We report the distance to the site's neighbours and change in volume per atom of 14 tantalum-doped crystals, calculated at the SevenNet-l3i5 level with SevenNet.

| crystal | crystal structure | defect | mean distance to neighbours (Å) | change in volume (%) |
|---|---|---|---|---|
| ZrHf3O8 | Pmm2 | Ta-doped, cell of 24 atoms | 1.93 | 0.332 |
| MoSnO4 | I4_1md | Ta-doped, cell of 24 atoms | 2.02 | 0.492 |
| BaTiFe2O6 | R3 | Ta-doped, cell of 40 atoms | 2.02 | 1.612 |
| NbO2 | I4_1/a | Ta-doped, cell of 24 atoms | 2.04 | -0.220 |
| TiNbAlC | P-3m1 | Ta-doped, cell of 32 atoms | 2.16 | 0.165 |
| TiC | rock salt | Ta-doped, cell of 32 atoms | 2.19 | 0.904 |
| HfNbCN | R3m | Ta-doped, cell of 28 atoms | 2.23 | -0.168 |
| ZnS | P6_3mc | Ta-doped, cell of 36 atoms | 2.40 | 1.362 |
| InCuSe2 | I-42d | Ta-doped, cell of 32 atoms | 2.47 | -0.433 |
| V | bcc | Ta-doped, cell of 32 atoms | 2.68 | 1.028 |
| Al2Mo | P4/mmm | Ta-doped, cell of 36 atoms | 2.72 | 0.761 |
| HfFe2 | cubic Laves | Ta-doped, cell of 24 atoms | 2.90 | -0.785 |
| Ti2Rh | I4/mmm | Ta-doped, cell of 27 atoms | 2.92 | 0.530 |
| Ti3Au | Pm-3n | Ta-doped, cell of 32 atoms | 2.98 | 0.517 |

The change in volume per atom is largest for Ta-doped BaTiFe2O6 (1.612 %) and smallest for Ta-doped HfFe2 (-0.785 %). No clear trend links the distance to the site's neighbours to the change in volume per atom within this table. With almost equal distances to the site's neighbours of 2.90 Å and 2.92 Å, Ta-doped HfFe2 and Ta-doped Ti2Rh still differ clearly in change in volume per atom: -0.785 % against 0.530 %. The 3 crystals that contain hafnium have a mean change in volume per atom of -0.207 %, compared with 0.611 % for the rest.